For 12 crystals of space group P2_1/c that contain germanium, the lattice parameter b, density and lattice parameter a were computed with PBEsol in GPAW. The table shows them. For completeness: the mean atomic mass is derived from the formula alone.

| crystal | b (Å) | mean atomic mass (u) | density (g/cm³) | a (Å) |
|---|---|---|---|---|
| Pt2SiGe | 6.00 | 122.7 | 13.1 | 5.6792 |
| NiPtGe2 | 5.94 | 99.8 | 11.3 | 7.1022 |
| NiIrGe2 | 6.06 | 99.0 | 11.5 | 6.8420 |
| Pd2SiGe | 6.19 | 78.4 | 8.6 | 6.9004 |
| HfGeO4 | 4.65 | 52.5 | 8.0 | 5.5227 |
| TiSiGe | 4.88 | 49.5 | 5.6 | 6.0130 |
| Ti2SiGe | 5.02 | 49.1 | 5.4 | 7.3608 |
| Cd2SiGeO6 | 5.19 | 42.2 | 7.1 | 5.1497 |
| ZnGeN2 | 6.38 | 41.5 | 5.7 | 5.4825 |
| MgGeN2 | 6.52 | 31.2 | 4.1 | 5.5383 |
| TiGeO4 | 4.50 | 30.7 | 5.1 | 5.3940 |
| SiGeO4 | 4.33 | 27.5 | 5.2 | 5.1335 |

Crystals with a higher mean atomic mass mostly have a larger lattice parameter a as well, though not without exceptions. Not every pair follows the tendency. Pt2SiGe has a higher mean atomic mass than Ti2SiGe (122.7 u against 49.1 u), yet its lattice parameter a of 5.6792 Å is smaller than the 7.3608 Å of Ti2SiGe.